## Calculated density, volume per atom and formation energy for crystals that contain zinc

For this exercise we calculated the density, volume per atom and formation energy of 17 crystals that contain zinc with PBEsol, using VASP 6.6.1, and collected the results in the table. No calculation is behind the mean atomic mass. The formula of each crystal determines it.

```
crystal            density (g/cm³)  volume per atom (Å³)  mean atomic mass (u)  formation energy (eV/atom)
Ba3Zn2Cd (P-3m1)               5.5                  33.2                   109                       -0.19
Ca2ZnTe3 (P6_322)              5.1                  28.9                    88                       -1.04
Zn3BiAs2P (P-6m2)              5.3                  26.3                    84                        0.18
Zn3Sb2 (Pn-3m)                 6.0                  24.4                    88                        0.17
Zn3Hg2Se3S2 (R3m)              6.3                  23.6                    90                       -0.47
Zn4Hg2SeS5 (P3m1)              5.8                  21.7                    75                       -0.55
MnZnCdS3 (Imm2)                4.2                  21.6                    55                       -0.61
Zn6Cd2SeS7 (Cm)                4.6                  20.9                    58                       -0.72
Li7Zn (P-6m2)                  1.3                  17.6                    14                       -0.03
Zn2NCl (P-4m2)                 4.4                  17.0                    45                       -0.15
MgZnP2C2 (Pmm2)                3.0                  16.4                    29                        0.25
SrZn2Cu3 (P6/mmm)              6.9                  16.4                    68                       -0.13
ScVZn2 (P4/mmm)                6.0                  15.7                    57                       -0.07
Y6ZnSiN8 (Pm)                  5.0                  15.5                    46                       -1.39
Mg2ZnO3 (P3m1)                 3.8                  11.9                    27                       -2.30
ZnBe2 (C2/c)                   4.6                   9.9                    28                        0.13
Zn3FeC4 (Immm)                 6.4                   9.8                    38                        0.76
```

Of the crystals in the table, Zn3FeC4 has the highest formation energy, 0.76 eV/atom, and Mg2ZnO3 has the lowest, -2.30 eV/atom. Knowing the density of a crystal here tells us little about its formation energy. Although Zn3Hg2Se3S2 and Zn3FeC4 agree closely in density (6.3 g/cm³ and 6.4 g/cm³), the formation energy of Zn3Hg2Se3S2 is -0.47 eV/atom and that of Zn3FeC4 is 0.76 eV/atom.